# Density of states near the Fermi level, change in volume per atom and distance to the site's neighbours across point defects in crystals that contain nitrogen

The table below collects the density of states near the Fermi level, change in volume per atom and distance to the site's neighbours for 7 point defects in crystals that contain nitrogen, computed with PBE in VASP.

| crystal | crystal structure | defect | DOS within 0.4 eV of the Fermi level (states/eV per atom) | change in volume (%) | mean distance to neighbours (Å) |
|---|---|---|---|---|---|
| ZrWN2 | P-6 | 16.7% Ti | 0.2 | -1.8 | 2.178 |
| Al3Ga3PN5 | P3m1 | Si-doped, cell of 36 atoms | 0.1 | -0.3 | 1.799 |
| Zr2Hf2CN3 | R3m | 16.7% O | 0.3 | 0.1 | 2.323 |
| TaNb2V3N6 | P-6m2 | 16.7% C | 0.3 | 1.0 | 2.204 |
| ZrN | rock salt | 12.5% C | 0.3 | 1.0 | 2.285 |
| Ti4CN3 | P4/mmm | S-doped, cell of 32 atoms | 0.4 | 3.7 | 2.344 |
| Ta2N | P-31m | 16.7% Sb | 0.4 | 6.1 | 2.600 |

Of all the crystals here, Ta2N with 16.7% Sb gives the largest distance to the site's neighbours, 2.600 Å, and Si-doped Al3Ga3PN5 the smallest distance to the site's neighbours, 1.799 Å. There's a trend here: go to a larger distance to the site's neighbours and the density of states near the Fermi level tends to be higher too.